Computed effective electron mass and band gap across crystals that contain oxygen

The table covers 8 crystals that contain oxygen. Each row gives effective electron mass and band gap as calculated with r2SCAN, using VASP 6.6.1.

| crystal | electron mass (mₑ) | band gap (eV) |
|---|---|---|
| MgCd3O4 (Amm2) | 0.2 | 0.7 |
| LiLaSb2O7 (I-4m2) | 0.3 | 0.7 |
| Al2CuAgO4 (P-6m2) | 0.8 | 1.3 |
| Sr2In2O5 (Ima2) | 0.3 | 1.5 |
| Li4Nb4SO7 (Cm) | 2.2 | 1.6 |
| LuY2ScO6 (I-42m) | 0.9 | 2.3 |
| NaZnCO3F (P-6m2) | 0.4 | 2.8 |
| HfGeSn2O8 (I-4m2) | 0.2 | 1.2 |

On the whole, the band gap rises with the effective electron mass: where the effective electron mass is larger, the band gap tends to be larger too. Against this tendency, Li4Nb4SO7 has a larger effective electron mass than NaZnCO3F (2.2 mₑ against 0.4 mₑ) and yet a smaller band gap (1.6 eV against 2.8 eV).